The table below lists the effective electron mass and band gap of 14 crystals of space group Pm, as they were calculated with PBEsol in CP2K. The atomic positions and cells had been relaxed with PBE before the present calculations were made. The mean atomic mass was not a result of the calculations. It followed directly from the formula.

| crystal | electron mass (mₑ) | mean atomic mass (u) | band gap (eV) |
|---|---|---|---|
| ZrHfSi2O8 | 1.82 | 37.8 | 4.101 |
| TiSi2SnO8 | 0.94 | 29.2 | 1.450 |
| ZrHfSiGeO8 | 0.81 | 41.5 | 3.677 |
| HfSi4GeN8 | 0.65 | 34.0 | 2.587 |
| ZrHfGe2O8 | 0.65 | 45.2 | 3.543 |
| Ta3SbO10 | 0.63 | 58.9 | 0.834 |
| HfSi2GeO8 | 0.51 | 36.3 | 1.884 |
| Si5GeN8 | 0.50 | 23.2 | 3.896 |
| WSnO5 | 0.50 | 54.6 | 0.355 |
| Si3Ge2SnN8 | 0.35 | 32.9 | 2.369 |
| Al5GaAs5P | 0.31 | 50.9 | 1.174 |
| Si2GePbO8 | 0.29 | 38.7 | 0.770 |
| Ge5SnN8 | 0.20 | 42.4 | 1.309 |
| Zn8Te3Se3S2 | 0.08 | 75.4 | 0.299 |

As a tendency, the band gap increased along with the effective electron mass across the table. An exception was found in TiSi2SnO8 and Si5GeN8. Although the effective electron mass was larger for TiSi2SnO8 (0.94 mₑ) than for Si5GeN8 (0.50 mₑ), the band gap of TiSi2SnO8 was smaller: 1.450 eV against 3.896 eV. The 3 crystals that contain zirconium had a mean effective electron mass of 1.09 mₑ, the others one of 0.45 mₑ.